## A data brief on crystals of space group R-3m: mean nearest-neighbour distance, density of states near the Fermi level, formation energy and density

We calculated the mean nearest-neighbour distance, density of states near the Fermi level, formation energy and density of 11 crystals of space group R-3m with PBE, using VASP. The results are summarized in the table.

| crystal | mean nearest-neighbour distance (Å) | DOS within 0.2 eV of the Fermi level (states/eV per atom) | formation energy (eV/atom) | density (g/cm³) |
|---|---|---|---|---|
| NaNbO2 | 2.220 | 0.36 | -2.059 | 5.5 |
| TiS | 2.435 | 0.82 | -1.340 | 4.4 |
| Hf2Ti2C3N | 2.222 | 0.15 | -1.162 | 9.3 |
| ZrV3C4 | 2.131 | 0.50 | -0.518 | 6.1 |
| CaLi4CdSn2 | 2.855 | 0.27 | -0.397 | 4.2 |
| Al2PCl | 2.622 | 0.40 | -0.301 | 2.5 |
| TaW4 | 2.762 | 0.39 | -0.075 | 18.4 |
| In2Ni3Cu3 | 2.600 | 0.54 | -0.005 | 9.0 |
| InAg2 | 2.950 | 0.33 | 0.030 | 9.1 |
| GaInBi2 | 3.035 | 0.64 | 0.095 | 8.5 |
| In2TeC | 2.629 | 0.34 | 0.638 | 7.3 |

The highest density of states near the Fermi level in the table belongs to TiS, at 0.82 states/eV per atom, and the lowest to Hf2Ti2C3N, at 0.15 states/eV per atom. There is no clear connection between the density of states near the Fermi level and the density of these crystals.